**Computed densities of states near the Fermi level for crystals of four elements**

I calculated the densities of states near the Fermi level of 10 crystals of four elements with HSE06 in VASP and list the results in the table below. For the crystal structures, I relied on a prior relaxation performed with PBEsol. Unlike the other columns, the mean atomic mass requires no calculation and is derived from the formula alone.

| crystal | structure | mean atomic mass (u) | DOS within 0.2 eV of the Fermi level (states/eV per atom) |
|---|---|---|---|
| InSbTe2S | Cm | 104.77 | 0.362 |
| CsZn4Sb2As | P4/mmm | 89.11 | 0.083 |
| SrTaNiAs2 | I-4m2 | 95.42 | 0.475 |
| Fe2Ni2Pt5Si | P4/mmm | 123.26 | 0.288 |
| SrNiWAs2 | I-4m2 | 96.00 | 0.529 |
| SrVNiAs2 | I-4m2 | 69.42 | 0.183 |
| CsZn4Bi2As | P4/mmm | 110.91 | 0.128 |
| TlCdSbS | R3m | 117.65 | 0.031 |
| ScSbTe2S | Cm | 90.80 | 0.077 |
| Ba2NiPtSe6 | P-3m1 | 100.23 | 0.135 |

- Within this table, the mean atomic mass and the density of states near the Fermi level appear to be unrelated.
- I find the highest density of states near the Fermi level for SrNiWAs2 and the lowest for TlCdSbS, at 0.529 states/eV per atom and 0.031 states/eV per atom respectively.
- The mean density of states near the Fermi level is 0.396 states/eV per atom for the 3 crystals that contain strontium and 0.158 states/eV per atom for those that do not.

The calculations say nothing about whether each of these crystals can be produced, and some have so far only been described on paper.